Here we collect 14 films with (110) faces together with their electron affinity and minimum direct gap. Every value was calculated with RPBE, using GPAW. We did not relax the structures with the same method: that step had already been done with PBE.

| crystal | crystal structure | film | electron affinity (eV) | minimum direct gap (eV) |
|---|---|---|---|---|
| SiCO4(110) | C222_1 | 4.5 Å | 1.41 | 6.8 |
| BeS(110) | zinc blende | 12.1 Å | 1.94 | 4.8 |
| CsKF2(110) | P4/mmm | 11.7 Å | 0.82 | 4.3 |
| ZrTiO4(110) | Pmc2_1 | 7.2 Å | 3.99 | 3.3 |
| SiC(110) | zinc blende | 4.7 Å, H-capped | 2.25 | 3.0 |
| BN(110) | zinc blende | 11.5 Å | 4.01 | 3.0 |
| SiSn(110) | zinc blende | 4.3 Å, H-capped | 2.80 | 2.1 |
| MgO(110) | – | 10 Å, Mg at the surface | 2.37 | 2.1 |
| AlAs(110) | zinc blende | 16.2 Å | 4.04 | 1.7 |
| AlCuTe2(110) | I-42d | 10.8 Å | 3.97 | 1.3 |
| Si(110) | Ia-3 | 7.1 Å, H-capped | 3.50 | 1.2 |
| ZrSnSe4(110) | Imma | 5.4 Å | 4.70 | 0.8 |
| SnPbTe2(110) | P4/mmm | 19.4 Å | 3.49 | 0.7 |
| HgSe(110) | zinc blende | 11.1 Å | 4.79 | 0.4 |

The minimum direct gap and the electron affinity tend to move in opposite directions: crystals with a larger minimum direct gap usually have a smaller electron affinity. BN(110) and SnPbTe2(110) go against this. Although BN(110) has the larger minimum direct gap of the two (3.0 eV and 0.7 eV), its electron affinity of 4.01 eV is larger than the 3.49 eV of SnPbTe2(110). The electron affinity ranges from 0.82 eV for CsKF2(110) up to 4.79 eV for HgSe(110).